Overview of the bulk modulus, volume per atom and shear modulus of crystals of space group P-3m1

This table gives the bulk modulus, volume per atom and shear modulus of 10 crystals of space group P-3m1. All values were calculated with PET-OMAD-S using UPET 0.3.1.

| crystal | bulk modulus (GPa) | volume per atom (Å³) | shear modulus (GPa) |
|---|---|---|---|
| TaMoN2 | 337 | 10.213 | 208.4 |
| Ti4AlGaC2 | 133 | 13.475 | 100.5 |
| Li2MgAg3 | 54 | 16.035 | 16.4 |
| CuAuSn2 | 85 | 20.276 | 28.2 |
| Lu2Mg3Sc | 47 | 24.026 | 23.1 |
| Y3Mg2Al | 47 | 25.025 | 25.2 |
| La3ZnAg2 | 52 | 26.208 | 7.1 |
| ZnPb2Te2S | 51 | 26.978 | 21.5 |
| CaMg2Sb2 | 40 | 27.690 | 26.6 |
| Ba3Zn2Cd | 23 | 33.322 | 14.3 |

The volume per atom and the bulk modulus mostly move in opposite directions in this table: a larger volume per atom usually goes with a lower bulk modulus. The tendency does not hold for La3ZnAg2 and Lu2Mg3Sc. The volume per atom of La3ZnAg2 is larger (26.208 Å³, against 24.026 Å³ for Lu2Mg3Sc). Its bulk modulus is higher (52 GPa, against 47 GPa). Separating the 3 crystals that contain zinc from the rest gives mean volumes per atom of 28.836 Å³ and 19.534 Å³, respectively.